Using VASP 6.6.1 with LAK, the Fermi velocity and density of states near the Fermi level were calculated for 11 crystals of space group P4/mmm, and the table below gives the values. Structural relaxation had already been done with PBEsol, and the calculations use those structures. Unlike the other columns, the mean atomic mass is not calculated but follows directly from the formula.

```
crystal,mean Fermi velocity (×10⁵ m/s),mean atomic mass (u),DOS within 0.2 eV of the Fermi level (states/eV per atom)
InAg2Sn,12.162,112,0.3
HfTaN2,9.970,97,0.4
TiRu2Mo,4.897,86,0.6
Al2Pt,8.541,83,0.4
Cu3Ru,4.421,73,0.8
Co2NiRu,3.879,69,0.8
HfCrCN,6.609,64,0.2
Al2CoNi,3.908,43,0.5
ZrCrCN,6.347,42,0.2
VCrCN,4.426,32,0.5
TiCrCN,4.742,31,0.3
```

On the whole, a higher density of states near the Fermi level goes with a lower Fermi velocity in this table. An exception to the tendency is found in HfTaN2 and ZrCrCN, where the density of states near the Fermi level is higher for HfTaN2 (0.4 states/eV per atom versus 0.2 states/eV per atom) while the Fermi velocity of HfTaN2 is higher (9.970 ×10⁵ m/s versus 6.347 ×10⁵ m/s).

Replacing one element by the next one down its group, as in TiCrCN 4.742 ×10⁵ m/s, ZrCrCN 6.347 ×10⁵ m/s, HfCrCN 6.609 ×10⁵ m/s, raises the Fermi velocity at each step. The Fermi velocity spans from 3.879 ×10⁵ m/s for Co2NiRu up to 12.162 ×10⁵ m/s for InAg2Sn.